For 10 point defects in crystals that contain oxygen, the substitution energy and maximum atomic spin moment were calculated with PBEsol in GPAW. The results are given below.

\begin{tabular}{lrrrr}
\hline
crystal & crystal structure & defect & substitution energy (eV) & max. spin moment of an atom (μB) \\
\hline
Co5O8 & F-43m & Cu-doped, cell of 26 atoms & 0.6 & 2.5 \\
Fe2CuO4 & spinel & Au-doped, cell of 28 atoms & 2.7 & 1.3 \\
SnSiO4 & P2\_1 & P-doped, cell of 24 atoms & 4.8 & 0.3 \\
Mg3CdO4 & Amm2 & Ag-doped, cell of 32 atoms & 2.8 & 0.4 \\
Sr4SnO6 & R-3c & Bi-doped, cell of 44 atoms & 2.9 & 0.2 \\
MgTiB2O6 & R-3 & Sb-doped, cell of 40 atoms & 6.0 & 0.3 \\
AlFe2O4 & spinel & Ti-doped, cell of 28 atoms & -0.7 & 3.7 \\
Al2NiO4 & spinel & Sb-doped, cell of 28 atoms & 0.6 & 1.4 \\
RhIrO4 & Cmmm & V-doped, cell of 24 atoms & -4.5 & 0.6 \\
TaFePb2O6 & Fm-3m & Ca-doped, cell of 40 atoms & -1.9 & 3.7 \\
\hline
\end{tabular}

Of the crystals in the table, Sb-doped MgTiB2O6 has the highest substitution energy, at 6.0 eV, and V-doped RhIrO4 has the lowest substitution energy, at -4.5 eV. There is an inverse tendency: where the maximum atomic spin moment is larger, the substitution energy is usually lower. The tendency does not hold for Cu-doped Co5O8 and V-doped RhIrO4. Although Cu-doped Co5O8 has a larger maximum atomic spin moment (2.5 μB against 0.6 μB), its substitution energy is higher (0.6 eV against -4.5 eV). All defects are neutral. Their energies refer to atoms exchanged with the pure elements.